Calculated volume per atom, Fermi velocity and formation energy for crystals that contain bismuth

I ran LDA calculations in VASP 6.6.1 for 6 crystals that contain bismuth and collected their volume per atom, Fermi velocity and formation energy in the table below. Unlike the calculated columns, the mean atomic mass needs nothing beyond the formula.

| crystal | structure | volume per atom (Å³) | mean Fermi velocity (×10⁵ m/s) | mean atomic mass (u) | formation energy (eV/atom) |
|---|---|---|---|---|---|
| CdPbBi2 | P-4m2 | 28.426 | 6.3 | 184.4 | 0.071 |
| InBi | Pmmn | 28.199 | 10.7 | 161.9 | −0.009 |
| TiCo2Bi | Heusler | 13.861 | 1.6 | 93.7 | −0.039 |
| MgHfBi2 | R-3m | 25.905 | 5.4 | 155.2 | −0.130 |
| Li2CuBi | Heusler | 15.671 | 7.5 | 71.6 | −0.228 |
| Li2AgBi | Heusler | 17.171 | 7.6 | 82.7 | −0.384 |

I find the highest formation energy for CdPbBi2, 0.071 eV/atom, and the lowest formation energy for Li2AgBi, −0.384 eV/atom. I see a tendency for the mean atomic mass to follow the formation energy: where the formation energy is higher, the mean atomic mass is mostly higher too. One exception is TiCo2Bi: its formation energy is higher than that of MgHfBi2 (−0.039 eV/atom against −0.130 eV/atom), yet its mean atomic mass is lower (93.7 u against 155.2 u).